The outward shift of the neighbours, defect formation energy and maximum shift of a host atom of platinum vacancies in crystals that contain platinum

This table gives the outward shift of the neighbours, defect formation energy and maximum shift of a host atom for 20 platinum vacancies in crystals that contain platinum. The values come from calculations with MACE-MPA-0, done in MACE 0.3.16.

\begin{tabular}{lrrrrr}
\hline
crystal & crystal structure & defect & mean outward shift of neighbours (Å) & defect formation energy (eV) & max. shift of a host atom (Å) \\
\hline
YInPt & P-62m & Pt vacancy (next to 6 In and 3 Y), cell of 26 atoms & -0.1 & 2.1 & 0.27 \\
K2PtC2 & P-3m1 & Pt vacancy, cell of 29 atoms & 0.0 & 2.3 & 0.10 \\
TiPtSn & half-Heusler & Pt vacancy, cell of 23 atoms & -0.1 & 3.5 & 0.19 \\
Fe6CoPt & R-3m & Pt vacancy, cell of 31 atoms & -0.1 & 2.5 & 0.15 \\
Rb2PtBr6 & Fm-3m & Pt vacancy, cell of 35 atoms & 0.7 & 4.0 & 0.65 \\
PtIr & R-3m & Pt vacancy, cell of 31 atoms & -0.1 & 1.0 & 0.10 \\
CaPtO3 & Cmcm & Pt vacancy, cell of 29 atoms & 0.2 & 3.2 & 0.53 \\
Pt5Rh3 & I4/mmm & Pt vacancy (next to 8 Pt and 4 Rh), cell of 31 atoms & -0.1 & 1.0 & 0.07 \\
SrPtGe3 & I4mm & Pt vacancy, cell of 24 atoms & -0.1 & 2.3 & 0.16 \\
MnPt8 & I4/mmm & Pt vacancy (next to 1 Mn and 11 Pt), cell of 26 atoms & -0.1 & 1.3 & 0.07 \\
CoNiPtSi6 & P3m1 & Pt vacancy, cell of 35 atoms & -0.3 & 2.6 & 0.39 \\
PtSb & NiAs type & Pt vacancy, cell of 31 atoms & -0.1 & -0.2 & 0.17 \\
CoPt & P4/mmm & Pt vacancy, cell of 31 atoms & -0.1 & 1.8 & 0.07 \\
Pt4Os & R-3m & Pt vacancy (next to 12 Pt), cell of 34 atoms & 0.0 & 1.0 & 0.06 \\
GaCu6Pt & P4/mmm & Pt vacancy, cell of 31 atoms & -0.1 & 1.7 & 0.07 \\
LiZnPt6 & P4/mmm & Pt vacancy (next to 2 Li, 8 Pt and 2 Zn), cell of 31 atoms & 0.0 & 1.5 & 0.10 \\
Pt & fcc & Pt vacancy, cell of 26 atoms & -0.1 & 0.8 & 0.06 \\
CuPt & R-3m & Pt vacancy, cell of 31 atoms & -0.1 & 1.8 & 0.06 \\
PtRuO4 & Cmmm & Pt vacancy, cell of 23 atoms & 0.1 & 2.3 & 0.16 \\
NbPt8 & I4/mmm & Pt vacancy (next to 1 Nb and 11 Pt), cell of 26 atoms & 0.0 & 1.5 & 0.09 \\
\hline
\end{tabular}

In most cases, a higher defect formation energy goes with a larger maximum shift of a host atom. The tendency fails for the Pt vacancy in CoPt and the Pt vacancy in PtSb. Of the two, the Pt vacancy in CoPt has the higher defect formation energy, with 1.8 eV against -0.2 eV. But the maximum shift of a host atom of the Pt vacancy in CoPt is smaller: 0.07 Å against 0.17 Å.

The same holds for the Pt vacancy in CuPt and the Pt vacancy in PtIr. The defect formation energy of the Pt vacancy in CuPt is 1.8 eV, and that of the Pt vacancy in PtIr is 1.0 eV. So the Pt vacancy in CuPt has the higher defect formation energy. But the maximum shift of a host atom of the Pt vacancy in CuPt is smaller, with 0.06 Å against 0.10 Å. Of all crystals in the table, the Pt vacancy in Rb2PtBr6 has the highest defect formation energy, at 4.0 eV. The lowest defect formation energy belongs to the Pt vacancy in PtSb, at -0.2 eV.